For 8 crystals of space group P3m1, the density of states near the Fermi level, mean nearest-neighbour distance and Fermi velocity were calculated with r2SCAN, using VASP 6.6.1, and are collected in the table that follows. Unlike the other columns, the mean atomic mass is not calculated but obtained from the formula of each crystal.

| crystal | DOS within 0.2 eV of the Fermi level (states/eV per atom) | mean atomic mass (u) | mean nearest-neighbour distance (Å) | mean Fermi velocity (×10⁵ m/s) |
|---|---|---|---|---|
| TaWC | 0.3 | 125.6 | 2.1449 | 6.9 |
| NbVN2 | 0.5 | 43.0 | 1.9057 | 2.8 |
| In2AsN | 0.2 | 79.6 | 2.2988 | 3.3 |
| HfTiCN | 0.3 | 63.1 | 2.2029 | 4.5 |
| AlWCN | 0.2 | 59.2 | 1.9572 | 4.1 |
| BSbP2 | 0.2 | 48.6 | 2.1023 | 12.5 |
| TaRuCN | 0.6 | 77.0 | 2.0774 | 3.1 |
| MgGeSb2 | 0.4 | 85.1 | 2.6702 | 3.2 |

The mean nearest-neighbour distance ranges from 1.9057 Å for NbVN2 to 2.6702 Å for MgGeSb2. A higher mean atomic mass is generally accompanied by a larger mean nearest-neighbour distance in this table. The tendency does not hold in every case. Compare TaWC and In2AsN: the former has the higher mean atomic mass (125.6 u against 79.6 u), but its mean nearest-neighbour distance is smaller (2.1449 Å against 2.2988 Å).